### Table of band gaps: crystals of space group Imma

VASP calculations with LAK gave the band gaps of the 11 crystals of space group Imma set out in the table. The geometries used here come from an earlier relaxation with PBEsol. No calculation was needed for the mean atomic mass, which is fixed by the formula. These results do not establish that each crystal can be made. Some have only ever been proposed on paper.

| crystal | mean atomic mass (u) | band gap (eV) |
|---|---|---|
| Mg2SiO4 | 20 | 5.709 |
| MgAlGaO4 | 26 | 4.952 |
| TiMnNiO4 | 32 | 0.782 |
| ZnAlGaO4 | 32 | 4.136 |
| Co2CuS2O2 | 40 | 0.000 |
| BaZrGe2O7 | 44 | 3.079 |
| SrSnO3 | 51 | 2.969 |
| TiMoN | 53 | 0.000 |
| ZrAlCu | 61 | 0.000 |
| ZrHfC2 | 73 | 0.000 |
| ZrHfSi2Se2 | 81 | 0.000 |

Where the band gap is larger, the mean atomic mass is mostly lower, though not in every case. BaZrGe2O7 goes against this: its band gap is larger than that of TiMnNiO4 (3.079 eV against 0.782 eV), yet its mean atomic mass is higher (44 u against 32 u). SrSnO3 and Co2CuS2O2 also break the pattern. Although SrSnO3 has a larger band gap than Co2CuS2O2 (2.969 eV and 0.000 eV respectively), its mean atomic mass is higher: 51 u, compared with 40 u. Mean band gap: 3.090 eV for the 7 crystals that contain oxygen, 0.000 eV for all the others.